This brief covers 11 films that contain tantalum. Their density of states near the Fermi level and work function were calculated with PBEsol, run in VASP.

```json
[
  {"crystal": "Ta10Si2C3S5(11-20)", "crystal structure": "–", "film": "8 Å, Si at the surface", "DOS within 0.2 eV of the Fermi level (states/eV per atom)": 0.523, "work function (eV)": 4.63},
  {"crystal": "TaMoSi2Ge2(100)", "crystal structure": "C2/m", "film": "8.1 Å", "DOS within 0.2 eV of the Fermi level (states/eV per atom)": 0.596, "work function (eV)": 4.25},
  {"crystal": "TaVO4(100)", "crystal structure": "Cmmm", "film": "13.1 Å", "DOS within 0.2 eV of the Fermi level (states/eV per atom)": 0.416, "work function (eV)": 4.41},
  {"crystal": "Ta2Nb2C3(11-20)", "crystal structure": "R3m", "film": "4.7 Å", "DOS within 0.2 eV of the Fermi level (states/eV per atom)": 0.636, "work function (eV)": 3.92},
  {"crystal": "Hf3TaPd3Si2(001)", "crystal structure": "–", "film": "11 Å, Ta at the surface", "DOS within 0.2 eV of the Fermi level (states/eV per atom)": 0.876, "work function (eV)": 3.87},
  {"crystal": "Ti2TaW3(11-20)", "crystal structure": "P3m1", "film": "6.7 Å", "DOS within 0.2 eV of the Fermi level (states/eV per atom)": 1.248, "work function (eV)": 4.79},
  {"crystal": "TaWMo3(010)", "crystal structure": "Cm", "film": "8.9 Å", "DOS within 0.2 eV of the Fermi level (states/eV per atom)": 0.783, "work function (eV)": 4.70},
  {"crystal": "TiTaNb2Ru4(010)", "crystal structure": "–", "film": "12 Å, Ti at the surface", "DOS within 0.2 eV of the Fermi level (states/eV per atom)": 1.123, "work function (eV)": 3.73},
  {"crystal": "TaCo3(111)", "crystal structure": "Cu3Au type", "film": "8.3 Å", "DOS within 0.2 eV of the Fermi level (states/eV per atom)": 1.585, "work function (eV)": 4.98},
  {"crystal": "TiTaAlSi3(110)", "crystal structure": "–", "film": "8 Å, Al at the surface", "DOS within 0.2 eV of the Fermi level (states/eV per atom)": 0.507, "work function (eV)": 4.34},
  {"crystal": "Ta3Si2Ge4(001)", "crystal structure": "C2", "film": "13.4 Å", "DOS within 0.2 eV of the Fermi level (states/eV per atom)": 0.630, "work function (eV)": 4.37}
]
```

The data show no evident relation between the work function and the density of states near the Fermi level. The largest work function belongs to TaCo3(111) and the smallest work function to TiTaNb2Ru4(010).